## Values of maximum shift of a host atom and defect formation energy for point defects in crystals that contain strontium

Here you'll find 12 point defects in crystals that contain strontium. For each, the maximum shift of a host atom and defect formation energy were calculated with PET-MAD-S 1.6 in UPET 0.3.1.

```
crystal       crystal structure                                                      defect  max. shift of a host atom (Å)  defect formation energy (eV)
SrAu5                    P6/mmm                                Sr vacancy, cell of 53 atoms                           0.17                         0.568
Sr2Al7In                   C222                                Sr vacancy, cell of 29 atoms                           0.06                         2.920
SrIrP                     P2_13                                Ir vacancy, cell of 23 atoms                           0.20                         1.823
Sr2Pd4SbAs2P               P4mm  As-on-Pd antisite (next to 2 As and 2 P), cell of 30 atoms                           0.47                         1.852
SrHfSe6                       –          Se vacancy (13-fold site), sheet, cell of 31 atoms                           0.23                         1.630
SrPd2AsP                   I4mm                           Sr interstitial, cell of 26 atoms                           2.54                         3.010
SrZn2P2                   P-3m1                           Zn interstitial, cell of 31 atoms                           0.12                         2.227
BaSrAl2As2                   Pm                                Sr vacancy, cell of 23 atoms                           0.27                         2.688
SrSnO3         cubic perovskite                           Li interstitial, cell of 41 atoms                           0.36                        -0.282
SrS2                     I4/mcm                                 S vacancy, cell of 23 atoms                           0.29                         1.374
SrAgAs                 P6_3/mmc                            F interstitial, cell of 25 atoms                           0.75                        -3.896
Sr2Sc2As2C                P-6m2                                Sr vacancy, cell of 27 atoms                           0.41                         1.991
```

At 3.010 eV, the defect formation energy of the Sr interstitial in SrPd2AsP is the highest defect formation energy here. The lowest defect formation energy is that of the F interstitial in SrAgAs, at -3.896 eV. There is no clear connection between the defect formation energy and the maximum shift of a host atom for these crystals. Defects are treated as neutral here, and the energies are for atoms exchanged with the pure elements.